# Computed formation energy, volume per atom, density and minimum direct gap of crystals that contain oxygen

The table lists formation energy, volume per atom, density and minimum direct gap for 11 crystals that contain oxygen. I calculated all values with PBEsol in GPAW. Calculations of this kind do not show whether all of these crystals can be made. Some exist only on paper.

| crystal | structure | formation energy (eV/atom) | volume per atom (Å³) | density (g/cm³) | minimum direct gap (eV) |
|---|---|---|---|---|---|
| TiGeSeO2 | Pmm2 | −1.527 | 15.5 | 4.953 | 0.60 |
| ZnO | P4_2/mnm | −1.431 | 12.3 | 5.474 | 0.69 |
| ZnAg2O4 | I4_1/a | −0.404 | 11.4 | 7.175 | 0.93 |
| ZrHfGe2O6 | P4/mmm | −2.122 | 13.5 | 6.266 | 1.43 |
| HfSi2GeO8 | Pmmm | −2.485 | 9.6 | 6.252 | 1.58 |
| Na2O | antifluorite | −1.215 | 14.1 | 2.432 | 1.97 |
| Na2ZrMoO6 | R3 | −2.440 | 12.1 | 4.532 | 2.09 |
| BaZr2PbO6 | P4/mmm | −2.938 | 14.4 | 7.201 | 3.43 |
| Mg2SiGeO6 | R3 | −2.506 | 9.4 | 4.349 | 4.73 |
| YAlO3 | R-3c | −3.390 | 10.1 | 5.394 | 5.06 |
| NaAlSi2O6 | C2/c | −2.769 | 10.3 | 3.272 | 5.28 |

Crystals with a higher formation energy mostly have a smaller minimum direct gap. ZnAg2O4 and TiGeSeO2 go against this. ZnAg2O4 has the higher formation energy (−0.404 eV/atom against −1.527 eV/atom), yet its minimum direct gap is larger: 0.93 eV against 0.60 eV. The minimum direct gap ranges from 0.60 eV for TiGeSeO2 to 5.28 eV for NaAlSi2O6. 3 crystals contain silicon. Their minimum direct gap averages 3.86 eV, against 2.02 eV for the remaining ones.